We report the mean nearest-neighbour distance, effective electron mass and formation energy of 6 crystals that contain magnesium, calculated at the PBE+D3 level with GPAW 26.7.0. The mean atomic mass is set by the formula, not by the calculations.

| crystal | mean nearest-neighbour distance (Å) | mean atomic mass (u) | electron mass (mₑ) | formation energy (eV/atom) |
|---|---|---|---|---|
| CsKMg2F6 (Fm-3m) | 2.245 | 33.46 | 0.48 | -3.287 |
| Mg2Ga3InO8 (R-3m) | 2.016 | 35.76 | 0.27 | -2.142 |
| MgGa3InCdO8 (R3m) | 2.043 | 42.05 | 0.22 | -1.897 |
| Mg3ZnSe4 (P4/mmm) | 2.686 | 56.77 | 0.24 | -1.088 |
| MgZnPI (P3m1) | 2.454 | 61.89 | 0.19 | -0.508 |
| MgZnAsI (P3m1) | 2.528 | 72.88 | 0.16 | -0.466 |

Sorting the crystals by the mean atomic mass gives exactly the same order as sorting them by the formation energy. At the two ends of the formation energy range sit MgZnAsI, with -0.466 eV/atom, and CsKMg2F6, with -3.287 eV/atom.